We tabulate the electron affinity, band gap and ionisation energy for 9 single layers. Every entry was calculated. The method is PBEsol, and the program is GPAW 26.7.0.

| crystal | electron affinity (eV) | band gap (eV) | ionisation energy (eV) |
|---|---|---|---|
| AsP | 3.978 | 0.54 | 4.516 |
| CuSbBr4 | 4.268 | 0.55 | 4.813 |
| ZnTe | 4.209 | 0.89 | 5.094 |
| NbReWMoS8 | 4.450 | 1.18 | 5.632 |
| BaIn2Te4 | 5.093 | 0.57 | 5.667 |
| SiGe10P12C | 4.506 | 1.21 | 5.714 |
| GaBiS3 | 4.762 | 1.29 | 6.048 |
| GeBr2 | 4.152 | 2.22 | 6.370 |
| ZnHgCl4 | 4.692 | 2.70 | 7.391 |

The largest band gap belongs to ZnHgCl4, with 2.70 eV. The smallest belongs to AsP, with 0.54 eV. The band gap mostly grows with the ionisation energy. A few crystals may break this pattern. Compare BaIn2Te4 with ZnTe. The ionisation energy is higher for BaIn2Te4, at 5.667 eV against 5.094 eV. The band gap of BaIn2Te4, 0.57 eV, is nevertheless smaller than that of ZnTe, 0.89 eV.